Computed mean nearest-neighbour distance and Fermi velocity for crystals that contain vanadium

The table lists the mean nearest-neighbour distance and Fermi velocity of 16 crystals that contain vanadium, calculated with r2SCAN+SOC in the unnamed plane-wave code.

```json
[
  {"crystal": "VW2", "structure": "I4/mmm", "mean nearest-neighbour distance (Å)": 2.67, "mean Fermi velocity (×10⁵ m/s)": 6.43},
  {"crystal": "ZrVC2", "structure": "R-3m", "mean nearest-neighbour distance (Å)": 2.18, "mean Fermi velocity (×10⁵ m/s)": 4.12},
  {"crystal": "TaVC2", "structure": "P4/mmm", "mean nearest-neighbour distance (Å)": 2.16, "mean Fermi velocity (×10⁵ m/s)": 5.37},
  {"crystal": "Ta2V", "structure": "I4/mmm", "mean nearest-neighbour distance (Å)": 2.73, "mean Fermi velocity (×10⁵ m/s)": 3.91},
  {"crystal": "VRu", "structure": "CsCl type", "mean nearest-neighbour distance (Å)": 2.59, "mean Fermi velocity (×10⁵ m/s)": 3.16},
  {"crystal": "VGa", "structure": "Cmcm", "mean nearest-neighbour distance (Å)": 2.53, "mean Fermi velocity (×10⁵ m/s)": 2.96},
  {"crystal": "V2GaC", "structure": "R3m", "mean nearest-neighbour distance (Å)": 2.18, "mean Fermi velocity (×10⁵ m/s)": 3.25},
  {"crystal": "V2AlC", "structure": "R-3m", "mean nearest-neighbour distance (Å)": 2.20, "mean Fermi velocity (×10⁵ m/s)": 2.48},
  {"crystal": "VIrRuGe", "structure": "P4mm", "mean nearest-neighbour distance (Å)": 2.59, "mean Fermi velocity (×10⁵ m/s)": 3.79},
  {"crystal": "VMo2", "structure": "I4/mmm", "mean nearest-neighbour distance (Å)": 2.67, "mean Fermi velocity (×10⁵ m/s)": 7.06},
  {"crystal": "Nb2V", "structure": "I4/mmm", "mean nearest-neighbour distance (Å)": 2.74, "mean Fermi velocity (×10⁵ m/s)": 3.96},
  {"crystal": "VW3", "structure": "Cmmm", "mean nearest-neighbour distance (Å)": 2.66, "mean Fermi velocity (×10⁵ m/s)": 5.74},
  {"crystal": "TaVC2", "structure": "R-3m", "mean nearest-neighbour distance (Å)": 2.14, "mean Fermi velocity (×10⁵ m/s)": 4.97},
  {"crystal": "VPt", "structure": "Pmma", "mean nearest-neighbour distance (Å)": 2.66, "mean Fermi velocity (×10⁵ m/s)": 3.12},
  {"crystal": "VMoC2", "structure": "R3m", "mean nearest-neighbour distance (Å)": 1.97, "mean Fermi velocity (×10⁵ m/s)": 3.46},
  {"crystal": "VN", "structure": "rock salt", "mean nearest-neighbour distance (Å)": 2.05, "mean Fermi velocity (×10⁵ m/s)": 4.37}
]
```

Across the entries, the mean nearest-neighbour distance and the Fermi velocity varied without a clear pattern between them. With an almost equal mean nearest-neighbour distance, at 2.16 Å and 2.18 Å, TaVC2 (P4/mmm) and V2GaC still differed in the Fermi velocity, at 5.37 ×10⁵ m/s and 3.25 ×10⁵ m/s.